### Calculated defect formation energy, outward shift of the neighbours and gap between filled and empty levels for point defects in crystals that contain tungsten

For 10 point defects in crystals that contain tungsten we calculated the defect formation energy, outward shift of the neighbours and gap between filled and empty levels with r2SCAN, using the unnamed code, and the results are collected in the following table.

<table>
<tr><th>crystal</th><th>crystal structure</th><th>defect</th><th>defect formation energy (eV)</th><th>mean outward shift of neighbours (Å)</th><th>gap between filled and empty levels (eV)</th></tr>
<tr><td>NaInW2O8</td><td>P2</td><td>O vacancy (site 3 of 4), cell of 23 atoms</td><td>4.250</td><td>-0.170</td><td>1.81</td></tr>
<tr><td>WSeS</td><td>–</td><td>Se vacancy, sheet, cell of 35 atoms</td><td>2.610</td><td>-0.044</td><td>1.31</td></tr>
<tr><td>WTeSe</td><td>–</td><td>Se vacancy, sheet, cell of 35 atoms</td><td>3.308</td><td>-0.084</td><td>1.22</td></tr>
<tr><td>SrW2O6</td><td>C2/m</td><td>O vacancy (site 1 of 2), cell of 26 atoms</td><td>5.618</td><td>-0.047</td><td>0.71</td></tr>
<tr><td>W2MoS6</td><td>–</td><td>Mo-on-S antisite (next to 2 Mo and 1 W), sheet, cell of 27 atoms</td><td>5.426</td><td>0.015</td><td>0.64</td></tr>
<tr><td>WMoS4</td><td>–</td><td>S-on-W antisite, sheet, cell of 36 atoms</td><td>6.355</td><td>0.070</td><td>0.55</td></tr>
<tr><td>Cu2WP2Cl2</td><td>–</td><td>P vacancy, sheet, cell of 27 atoms</td><td>1.563</td><td>-0.081</td><td>0.38</td></tr>
<tr><td>K2WO4</td><td>C2/m</td><td>K vacancy (site 2 of 2), cell of 27 atoms</td><td>5.720</td><td>0.085</td><td>0.00</td></tr>
<tr><td>NiWO4</td><td>P2/c</td><td>W-on-Ni antisite, cell of 24 atoms</td><td>1.225</td><td>-0.019</td><td>0.00</td></tr>
<tr><td>WO3</td><td>P4/nmm</td><td>O vacancy (next to 1 W), cell of 31 atoms</td><td>1.239</td><td>0.436</td><td>0.00</td></tr>
</table>

The gap between filled and empty levels and the outward shift of the neighbours mostly move in opposite directions here. The tendency does not hold everywhere. Compare the Se vacancy in WSeS and the P vacancy in Cu2WP2Cl2: the gap between filled and empty levels is 1.31 eV for the Se vacancy in WSeS and 0.38 eV for the P vacancy in Cu2WP2Cl2, while the outward shift of the neighbours is -0.044 Å for the Se vacancy in WSeS and -0.081 Å for the P vacancy in Cu2WP2Cl2, so the outward shift of the neighbours of the Se vacancy in WSeS is larger. A similar exception appears for the S-on-W antisite in WMoS4 and the W-on-Ni antisite in NiWO4. Here the gap between filled and empty levels of the S-on-W antisite in WMoS4 is larger, 0.55 eV against 0.00 eV for the W-on-Ni antisite in NiWO4, but the outward shift of the neighbours of the S-on-W antisite in WMoS4 is larger: 0.070 Å compared with -0.019 Å. All defects are neutral, and their energies refer to atoms exchanged with the pure elements.